**Data set: band gaps of crystals that contain indium**

GPAW was used with LDA to calculate the band gaps of the 8 crystals that contain indium tabulated below. The calculations use structures previously relaxed with a different method, r2SCAN. Mean atomic masses are included for reference and are derived from the formulae, not from the calculations.

| crystal | structure | mean atomic mass (u) | band gap (eV) |
|---|---|---|---|
| K3InCl6 | Fm-3m | 44.48 | 3.41 |
| V2GaInO8 | P2 | 34.53 | 1.44 |
| AlIn3Cu4O8 | P2/m | 47.10 | 0.59 |
| Ga6In2SbAsP6 | P1 | 64.41 | 0.51 |
| In3AgSbAsSe2 | Pmm2 | 100.87 | 0.00 |
| InCuSeS | C2 | 72.35 | 0.00 |
| InAgSe2 | R-3m | 95.16 | 0.00 |
| In2BiSb3 | P-6m2 | 133.98 | 0.00 |

The 3 crystals that contain selenium have a mean band gap of 0.00 eV. For the remaining entries the mean is 1.19 eV. As a rule, though not without exception, a higher mean atomic mass is accompanied by a smaller band gap in this set. The trend does not hold for K3InCl6 and V2GaInO8. Although K3InCl6 has the higher mean atomic mass of the two (44.48 u versus 34.53 u), its band gap of 3.41 eV is larger than that of V2GaInO8 (1.44 eV). Band gaps calculated with LDA are usually smaller than measured ones.